Band gap, effective electron mass and effective hole mass for a set of crystals that contain silicon

For 6 crystals that contain silicon I computed the band gap, effective electron mass and effective hole mass with LDA in GPAW 26.7.0, and the results are collected in the table below. These calculations start from structures that had already been relaxed with PBE.

| crystal | band gap (eV) | electron mass (mₑ) | hole mass (mₑ) |
|---|---|---|---|
| Si9SnC2 (P3) | 0.590 | 0.291 | 0.3 |
| Hf2SiSnO8 (Cmm2) | 2.605 | 0.440 | 2.0 |
| Si3GeO8 (P2/m) | 3.244 | 0.459 | 1.3 |
| ZrSiC2 (P6_3mc) | 0.783 | 0.480 | 0.7 |
| Si2P2O (Cmc2_1) | 1.459 | 0.482 | 0.9 |
| WSiGeS6 (P2) | 0.302 | 0.610 | 0.6 |

Hf2SiSnO8 has the largest effective hole mass in the table at 2.0 mₑ, while Si9SnC2 has the smallest at 0.3 mₑ. There is a general tendency for the effective hole mass to be larger where the band gap is larger, with some exceptions. This does not hold for Si9SnC2 and WSiGeS6: the band gap of Si9SnC2 is larger (0.590 eV compared with 0.302 eV), but its effective hole mass is smaller, 0.3 mₑ against 0.6 mₑ.